## Debye temperature and lattice parameter c of crystals of space group C222

For 7 crystals of space group C222, the table reports the Debye temperature and lattice parameter c. These are calculated values: LAMMPS 22 Jul 2025 was used with rigid-ion Morse throughout.

| crystal | elastic Debye temperature (K) | c (Å) |
|---|---|---|
| Zr2GeO6 | 200.82 | 6.7483 |
| ZrGe2SnO8 | 557.08 | 5.4591 |
| Ti3SnO8 | 586.91 | 5.3899 |
| Zr2TiSnO8 | 536.95 | 5.6663 |
| Zr3TiO8 | 546.57 | 5.6944 |
| ZrTi3O8 | 548.02 | 5.4260 |
| Ti2GeO6 | 338.62 | 6.1848 |

Ti3SnO8 has the highest Debye temperature in this set, 586.91 K, while Zr2GeO6 has the lowest, 200.82 K. In most cases, a crystal whose lattice parameter c is larger has a Debye temperature that is lower, although there are exceptions. Not every pair follows the trend. ZrGe2SnO8, whose lattice parameter c is larger than that of ZrTi3O8 (5.4591 Å versus 5.4260 Å), has a Debye temperature of 557.08 K, which is higher than the 548.02 K found for ZrTi3O8.